VASP 6.6.1 was used to calculate mean nearest-neighbour distance and density at the TPSS level for 6 crystals that contain bismuth, and the table reports the values obtained.

| crystal | structure | mean nearest-neighbour distance (Å) | density (g/cm³) |
|---|---|---|---|
| LaBi | rock salt | 3.32 | 7.91 |
| BiSb | R3m | 3.02 | 8.17 |
| Mg2CdBi2 | P-3m1 | 3.00 | 6.63 |
| Ba2TaBiO6 | Fm-3m | 2.24 | 7.85 |
| BiSbO4 | Cmmm | 2.06 | 7.52 |
| NbSi2BiO8 | I-4m2 | 1.74 | 5.68 |

Density ranges from 5.68 g/cm³ for NbSi2BiO8 to 8.17 g/cm³ for BiSb. On the whole, density follows mean nearest-neighbour distance. Entries with a larger mean nearest-neighbour distance mostly show a higher density. Compare LaBi (mean nearest-neighbour distance 3.32 Å, density 7.91 g/cm³) with BiSb (mean nearest-neighbour distance 3.02 Å, density 8.17 g/cm³). Here the crystal with the larger mean nearest-neighbour distance has the lower density.